Films with (110) faces: work function and density of states near the Fermi level

For 19 films with (110) faces, the work function and density of states near the Fermi level were calculated with r2SCAN+rVV10, using VASP 6.6.1, and are given in the following table. The crystal structures had previously been relaxed with r2SCAN.

\begin{tabular}{lrrrr}
\hline
crystal & crystal structure & film & work function (eV) & DOS within 0.2 eV of the Fermi level (states/eV per atom) \\
\hline
Al3Ru2(110) & I4/mmm & 4.3 Å & 4.69 & 0.814 \\
PtSn4(110) & Ccce & 8.4 Å & 4.35 & 0.454 \\
SnAs(110) & rock salt & 4.0 Å & 5.11 & 0.738 \\
TiTaRu2(110) & P4/mmm & 4.3 Å & 4.47 & 0.767 \\
TiAu4(110) & I4/m & 13.7 Å & 5.04 & 0.499 \\
Li2CdGe(110) & Heusler & 9.0 Å & 3.58 & 0.239 \\
Ta(110) & bcc & 9.3 Å & 5.01 & 1.222 \\
Al2RhIr(110) & P4/mmm & 8.4 Å & 5.09 & 0.407 \\
PdAsSe(110) & P2\_13 & 8.6 Å & 5.21 & 0.410 \\
LiRh2As(110) & Heusler & 6.2 Å & 3.88 & 0.415 \\
ZrTiCN(110) & P4/mmm & 6.7 Å & 3.02 & 0.288 \\
NiRu(110) & P4/mmm & 9.0 Å & 4.93 & 1.427 \\
TiH2(110) & fluorite & 13.9 Å & 3.22 & 0.506 \\
SrPd2BiP(110) & I4mm & 4.4 Å & 3.77 & 0.509 \\
PtRu(110) & P4/mmm & 5.7 Å & 5.24 & 1.310 \\
TiMoN(110) & I4\_1md & 4.4 Å & 3.71 & 0.888 \\
LiPd2Ge(110) & Heusler & 10.6 Å & 4.25 & 0.424 \\
ScS(110) & rock salt & 3.6 Å & 3.04 & 0.913 \\
LiSc2Pt(110) & Heusler & 9.2 Å & 3.85 & 0.993 \\
\hline
\end{tabular}

With respect to the density of states near the Fermi level, the extremes are NiRu(110) at 1.427 states/eV per atom and Li2CdGe(110) at 0.239 states/eV per atom. No systematic dependence of the density of states near the Fermi level on the work function can be discerned among the crystals listed. The 4 crystals that contain ruthenium have a mean density of states near the Fermi level of 1.079 states/eV per atom. For the remaining crystals the mean is 0.594 states/eV per atom. A similar work function does not imply a similar density of states near the Fermi level. For LiRh2As(110) and LiSc2Pt(110) the work function is 3.88 eV and 3.85 eV, while the density of states near the Fermi level is 0.415 states/eV per atom and 0.993 states/eV per atom.